The table below lists the refractive index at 193 nm, median optical transition energy and reflectance at 589 nm of 8 crystals that contain fluorine, which we calculate with r2SCAN (shifted to the DSH gap) in VASP.

| crystal | refractive index at 193 nm | median optical transition energy (eV) | reflectance at 589 nm (%) |
|---|---|---|---|
| CaHF (P4/nmm) | 1.9 | 12.5 | 5.07 |
| CaHF (half-Heusler) | 1.7 | 12.7 | 4.46 |
| VTlF8 (Amm2) | 1.9 | 11.3 | 5.44 |
| NbTlF8 (Amm2) | 1.7 | 14.5 | 4.65 |
| CaHF (P4_222) | 2.0 | 12.3 | 5.03 |
| TaTlF8 (Amm2) | 1.7 | 15.5 | 4.38 |
| TlSbF8 (Amm2) | 1.6 | 16.0 | 3.53 |
| CaHF (P-43m) | 2.0 | 12.4 | 4.99 |

The median optical transition energy ranges from 11.3 eV for VTlF8 to 16.0 eV for TlSbF8. Where the median optical transition energy is higher, the reflectance at 589 nm is mostly lower. Compared with CaHF (P4_222), CaHF (P4/nmm) has a higher median optical transition energy, 12.5 eV against 12.3 eV, but a reflectance at 589 nm that is higher, 5.07 % against 5.03 %.